# Calculated density of states near the Fermi level and defect formation energy of hydrogen interstitials in crystals that contain lead

This section treats 6 hydrogen interstitials in crystals that contain lead. The table gives their density of states near the Fermi level and defect formation energy, each computed with PBEsol in VASP.

```
crystal    crystal structure                                                                   defect  DOS within 0.4 eV of the Fermi level (states/eV per atom)  defect formation energy (eV)
TiNbPb2O6             P4/mmm                                         H interstitial, cell of 31 atoms                                                        0.2                           1.1
BaNb2PbO6              Fm-3m                                         H interstitial, cell of 31 atoms                                                        0.3                           1.1
Li3Pb                  Fm-3m                                         H interstitial, cell of 33 atoms                                                        0.3                           0.3
LaPb3                 P4/mmm  H interstitial, +1% biaxial strain in the (001) plane, cell of 33 atoms                                                        0.6                           0.6
Y5Pb3               P6_3/mcm                                         H interstitial, cell of 33 atoms                                                        0.7                          −0.8
Nb3Pb                  Pm-3n                                         H interstitial, cell of 33 atoms                                                        1.1                          −0.4
```

The density of states near the Fermi level spans a range from 0.2 states/eV per atom for the H interstitial in TiNbPb2O6 to 1.1 states/eV per atom for the H interstitial in Nb3Pb. The defect formation energy and the density of states near the Fermi level largely run against each other: where the defect formation energy is higher, the density of states near the Fermi level is usually lower. One exception concerns the H interstitial in LaPb3 and the H interstitial in Li3Pb: the H interstitial in LaPb3 has the higher defect formation energy, 0.6 eV compared with 0.3 eV, but its density of states near the Fermi level, 0.6 states/eV per atom, is higher than the 0.3 states/eV per atom of the H interstitial in Li3Pb.

The calculations treat the defects as neutral and take the pure elements as the source and sink of the exchanged atoms.